**Crystals of space group P2/m that contain tellurium compared by lattice parameter a and lattice parameter b**

The table below lists the lattice parameter a and lattice parameter b of 12 crystals of space group P2/m that contain tellurium, calculated with LDA in SIESTA.

```
crystal,a (Å),b (Å)
VCrTe4,6.14,3.66
TiPtTe4,5.98,3.89
ScSbTe3,7.23,4.13
MnCr3Te4,5.84,4.02
ZrTiSn2Te8,7.29,3.84
ZrTiTe4,6.44,3.78
MnPdTe2Se2,5.45,3.58
LiInBi8Te14,7.50,4.36
ScSbTeSe2,7.00,3.99
CoPdTe2Se2,5.20,3.56
ZrTiTe2Se2,6.30,3.68
BiSbTe3,7.51,4.33
```

On the whole, crystals with a larger lattice parameter a also tend to have a larger lattice parameter b, although the trend is not without exceptions. Looking closely, ZrTiTe4 and MnCr3Te4 do not fit the pattern. The lattice parameter a is 6.44 Å for ZrTiTe4 and 5.84 Å for MnCr3Te4, while the lattice parameter b is 3.78 Å for ZrTiTe4 and 4.02 Å for MnCr3Te4, so the lattice parameter b of ZrTiTe4 is smaller. If we separate out the 3 crystals that contain antimony, their mean lattice parameter a comes to 7.25 Å, compared with 6.24 Å for the others.